## Point defects in crystals that contain silicon: change in volume per atom and distance to the site's neighbours

This table holds change in volume per atom and distance to the site's neighbours for 14 point defects in crystals that contain silicon. The calculations used PBEsol as implemented in the unnamed plane-wave code.

| crystal | crystal structure | defect | change in volume (%) | mean distance to neighbours (Å) |
|---|---|---|---|---|
| BaSi2 | Pnma | Mo-doped, cell of 24 atoms | -3.6 | 2.52 |
| Si5Ge | P-3m1 | P-doped, cell of 48 atoms | -0.6 | 2.34 |
| HfSiSe | P4/nmm | C-doped, −1% biaxial strain in the (001) plane, cell of 48 atoms | -0.6 | 2.32 |
| ZnSiO3 | R-3 | B-doped, cell of 40 atoms | -0.1 | 2.04 |
| WSiGe | I4mm | 11.1% Al | 0.0 | 2.66 |
| LaSi | Pnma | As-doped, cell of 32 atoms | 0.2 | 2.69 |
| Co3IrSi4 | R3 | 16.7% Ni | 0.5 | 2.57 |
| ZrTiSi2 | P2_1/m | 6.25% Al | 0.8 | 2.68 |
| ZnAg2SiO4 | Pc | Ga-doped, cell of 32 atoms | 0.9 | 1.85 |
| TaSiC2 | P3m1 | Al-doped, cell of 32 atoms | 1.0 | 2.02 |
| TaSi4C5 | R3m | 5% B | 1.0 | 1.95 |
| LaSi2 | I4_1/amd | In-doped, cell of 30 atoms | 1.7 | 2.55 |
| Ti3NiSi4 | Pm | 25% Ge | 1.8 | 2.61 |
| SiC | R3m | 12.5% Ga | 2.2 | 2.00 |

Across the table, the distance to the site's neighbours ranges from 1.85 Å for Ga-doped ZnAg2SiO4 to 2.69 Å for As-doped LaSi. There is no clear trend between distance to the site's neighbours and change in volume per atom among these crystals.